We ran GFN1-xTB calculations in tblite on 9 point defects in crystals that contain silicon, and the table shows the resulting outward shift of the neighbours, density of states near the Fermi level and maximum shift of a host atom.

| crystal | crystal structure | defect | mean outward shift of neighbours (Å) | DOS within 0.4 eV of the Fermi level (states/eV per atom) | max. shift of a host atom (Å) |
|---|---|---|---|---|---|
| Si6Ge5C | P3m1 | Si vacancy (site 6 of 6), cell of 35 atoms | 0.3 | 0.234 | 0.260 |
| Si5GeSnC5 | P3m1 | Si vacancy (site 4 of 5), cell of 35 atoms | 0.3 | 0.258 | 0.363 |
| SiGe7 | Cm | Si vacancy, cell of 31 atoms | 0.0 | 0.252 | 0.153 |
| Si3Ge3SnC | R3m | Ge vacancy (site 3 of 3), cell of 31 atoms | -0.1 | 0.158 | 0.374 |
| SiGe4C5 | Cm | C vacancy (site 2 of 5), cell of 29 atoms | -0.2 | 0.134 | 0.700 |
| Si4Ge3C | P-43m | Ge vacancy, cell of 31 atoms | -0.3 | 0.300 | 0.354 |
| Si3Ge4Sn | R3m | Sn vacancy, cell of 31 atoms | -0.3 | 0.285 | 0.505 |
| Si4Ge2SnC3 | P3m1 | Ge vacancy (3-fold site), cell of 29 atoms | -0.5 | 0.165 | 0.515 |
| Si4Ge3Sn | P3m1 | Si vacancy (next to 1 Ge and 3 Si), cell of 31 atoms | -0.6 | 0.332 | 2.388 |

Sorting the table by maximum shift of a host atom shows the outward shift of the neighbours mostly falling, so crystals with a larger maximum shift of a host atom usually have a smaller outward shift of the neighbours. The tendency does not hold for the Ge vacancy in Si3Ge3SnC and the Ge vacancy in Si4Ge3C. Although the maximum shift of a host atom of the Ge vacancy in Si3Ge3SnC is larger (0.374 Å against 0.354 Å), its outward shift of the neighbours is larger than that of the Ge vacancy in Si4Ge3C (-0.1 Å against -0.3 Å).